The table below collects the lattice parameter a and Poisson's ratio of 13 crystals of space group P-3m1 that contain nitrogen, all of which were calculated at the PET-MAD-S 1.6 level with UPET 0.3.1.

<table>
<tr><th>crystal</th><th>a (Å)</th><th>Poisson's ratio</th></tr>
<tr><td>YIn2N3</td><td>3.3661</td><td>0.260</td></tr>
<tr><td>Y2AlN3</td><td>3.2996</td><td>0.290</td></tr>
<tr><td>YSc2N3</td><td>3.2714</td><td>0.171</td></tr>
<tr><td>Sc2InN3</td><td>3.2184</td><td>0.227</td></tr>
<tr><td>ZrNbN2</td><td>3.2097</td><td>0.304</td></tr>
<tr><td>YGa2N3</td><td>3.1780</td><td>0.303</td></tr>
<tr><td>Hf2VN3</td><td>3.1610</td><td>0.261</td></tr>
<tr><td>YAl2N3</td><td>3.0875</td><td>0.232</td></tr>
<tr><td>Be2CdN2</td><td>3.0300</td><td>0.306</td></tr>
<tr><td>Ti2MoN3</td><td>2.9781</td><td>0.286</td></tr>
<tr><td>Ti3Mo3C2N4</td><td>2.9349</td><td>0.244</td></tr>
<tr><td>NbMoN2</td><td>2.8911</td><td>0.234</td></tr>
<tr><td>Al2W4CN</td><td>2.8729</td><td>0.294</td></tr>
</table>

Within this table, the lattice parameter a and the Poisson's ratio show no clear relation to each other. The comparison of NbMoN2 and Al2W4CN is instructive: their lattice parameters a, 2.8911 Å and 2.8729 Å, nearly coincide, yet their Poisson's ratios of 0.234 and 0.294 are clearly apart.